## Elastic constant C12, longitudinal speed of sound and band gap of crystals that contain chlorine

The table below lists the elastic constant C12, longitudinal speed of sound and band gap of 7 crystals that contain chlorine, calculated with PBE in VASP. Measured band gaps are usually larger than those obtained with PBE.

```
crystal,structure,C12 (GPa),longitudinal speed of sound (km/s),band gap (eV)
AgCl,rock salt,37.05,3.080,0.92
Ag2Cl,CdI2 type,36.48,3.157,0.00
K2AlAgCl6,Fm-3m,21.39,3.889,2.19
KHgCl3,cubic perovskite,20.25,3.288,0.00
CsK3Cl4,R-3m,9.09,3.397,4.93
TlCl,rock salt,8.96,2.191,2.56
Cs2HfCl6,Fm-3m,6.18,2.024,4.24
```

Crystals with a higher elastic constant C12 mostly have a smaller band gap. AgCl goes against this trend. Its elastic constant C12 is higher than that of KHgCl3, 37.05 GPa against 20.25 GPa. Yet its band gap is larger, 0.92 eV against 0.00 eV. With elastic constants C12 of 9.09 GPa and 8.96 GPa, CsK3Cl4 and TlCl are almost alike in this respect, yet their band gaps of 4.93 eV and 2.56 eV are clearly apart. For the 3 crystals in the table that contain silver, the mean band gap comes to 1.04 eV. The remaining crystals have a mean of 2.93 eV.